The defect formation energy, outward shift of the neighbours and maximum shift of a host atom of point defects in crystals that contain arsenic

Using UPET and PET-OMat-S, we calculated the defect formation energy, outward shift of the neighbours and maximum shift of a host atom for 17 point defects in crystals that contain arsenic, and the table shows the results.

| crystal | crystal structure | defect | defect formation energy (eV) | mean outward shift of neighbours (Å) | max. shift of a host atom (Å) |
|---|---|---|---|---|---|
| Al4Ga3As7 | R3m | Al-on-Ga antisite (site 1 of 3), cell of 42 atoms | -0.3 | -0.009 | 0.010 |
| Al2GaAs3 | P3m1 | Ga-on-Al antisite (site 3 of 4), cell of 36 atoms | 0.3 | 0.007 | 0.013 |
| Nb2AsC | P6_3/mmc | As vacancy, cell of 31 atoms | 1.8 | 0.015 | 0.033 |
| AlGaIn4As2P4 | C222 | As-on-P antisite, cell of 24 atoms | 0.1 | 0.062 | 0.065 |
| Al2InAs2P | P3m1 | P-on-As antisite (next to 3 Al and 1 In), cell of 54 atoms | -0.1 | -0.067 | 0.068 |
| Ga2InAs3 | P3m1 | As-on-Ga antisite (site 2 of 2), cell of 24 atoms | 1.6 | 0.086 | 0.114 |
| WMoAsP3 | Cm | Mo vacancy, cell of 35 atoms | 2.7 | -0.028 | 0.136 |
| Ga4Sb3As | Amm2 | As-on-Sb antisite (site 2 of 2), cell of 32 atoms | -0.3 | -0.130 | 0.140 |
| Ga3Sb2As | P3m1 | Ga-on-Sb antisite (site 1 of 2), cell of 24 atoms | 1.0 | -0.137 | 0.159 |
| In4SbAs2P | Cmmm | P-on-In antisite (next to 2 As, 2 P and 2 Sb), cell of 32 atoms | 0.3 | -0.073 | 0.323 |
| In6As5P | P3m1 | In vacancy (site 1 of 6), cell of 35 atoms | 3.1 | -0.261 | 0.361 |
| AlIn2AsP2 | P3m1 | In vacancy (next to 1 As and 3 P), cell of 23 atoms | 3.6 | -0.215 | 0.368 |
| BeSiAs2 | I-42d | As vacancy, cell of 31 atoms | 3.0 | 0.023 | 0.381 |
| Al3SbAs2 | P3m1 | As vacancy (site 1 of 4), cell of 35 atoms | 3.8 | -0.201 | 0.405 |
| AlIn3As4 | Pmm2 | As vacancy (next to 1 Al and 3 In), cell of 31 atoms | 2.4 | -0.079 | 0.526 |
| Ga5In2As7 | Cm | As vacancy (site 7 of 7), cell of 27 atoms | 2.8 | 0.015 | 0.575 |
| AlGa2InAs4 | Pm | As vacancy (next to 2 Al, 1 Ga and 1 In), cell of 31 atoms | 2.6 | -0.102 | 0.926 |

Here maximum shift of a host atom and defect formation energy go hand in hand. Where the maximum shift of a host atom is larger, the defect formation energy is usually higher too. The As-on-Sb antisite in Ga4Sb3As and the As vacancy in Nb2AsC go against this trend. The As-on-Sb antisite in Ga4Sb3As has the larger maximum shift of a host atom (0.140 Å against 0.033 Å), yet its defect formation energy is lower, at -0.3 eV against 1.8 eV. The comparison of the As vacancy in AlGa2InAs4 with the In vacancy in AlIn2AsP2 also goes against the trend. The maximum shift of a host atom of the As vacancy in AlGa2InAs4 is larger (0.926 Å versus 0.368 Å), while its defect formation energy (2.6 eV) is lower than that of the In vacancy in AlIn2AsP2 (3.6 eV). The 8 crystals that contain gallium have a mean defect formation energy of 1.0 eV, compared with 2.3 eV for the rest. For these defects, which are neutral, the energies are given for atoms exchanged with the pure elements.